**Minimum direct gap, electron affinity and ionisation energy for a set of films with (11-20) faces**

The table lists the minimum direct gap, electron affinity and ionisation energy of 12 films with (11-20) faces, calculated with HSE06@PBE in GPAW 26.7.0. The geometries come from an earlier relaxation with r2SCAN.

| crystal | crystal structure | film | minimum direct gap (eV) | electron affinity (eV) | ionisation energy (eV) |
|---|---|---|---|---|---|
| AlInO3(11-20) | R3m | 11.4 Å | 3.26 | 4.403 | 7.66 |
| AlInSbP(11-20) | R3m | 10.8 Å | 1.41 | 3.934 | 5.33 |
| AlGa4As5(11-20) | R3m | 8.1 Å | 2.01 | 3.742 | 5.40 |
| AlAs(11-20) | wurtzite | 10.0 Å | 2.53 | 3.558 | 5.85 |
| Ga3AlAs4(11-20) | P3m1 | 8.0 Å | 2.32 | 3.539 | 5.63 |
| LiNbO3(11-20) | R3c | 7.7 Å | 4.83 | 3.518 | 8.33 |
| MgCdS2(11-20) | R3m | 4.1 Å | 3.78 | 3.328 | 7.11 |
| SiGe3(11-20) | R3m | 6.0 Å, H-capped | 2.11 | 2.863 | 4.97 |
| MgZnTe2(11-20) | R3m | 4.4 Å | 3.41 | 2.774 | 6.18 |
| KInS2(11-20) | R-3m | 7.8 Å | 3.46 | 2.533 | 5.91 |
| AlBN2(11-20) | R3m | 8.5 Å | 3.89 | 2.117 | 5.96 |
| Cs2O(11-20) | R-3m | 8.3 Å | 2.11 | 1.169 | 3.18 |

A higher ionisation energy generally goes with a larger minimum direct gap, although not in every case. The tendency does not hold for AlInO3(11-20) and AlBN2(11-20). Although AlInO3(11-20) has a higher ionisation energy, 7.66 eV compared with 5.96 eV, its minimum direct gap of 3.26 eV is smaller than the 3.89 eV of AlBN2(11-20). The highest ionisation energy in the table belongs to LiNbO3(11-20), at 8.33 eV, and the lowest ionisation energy to Cs2O(11-20), at 3.18 eV.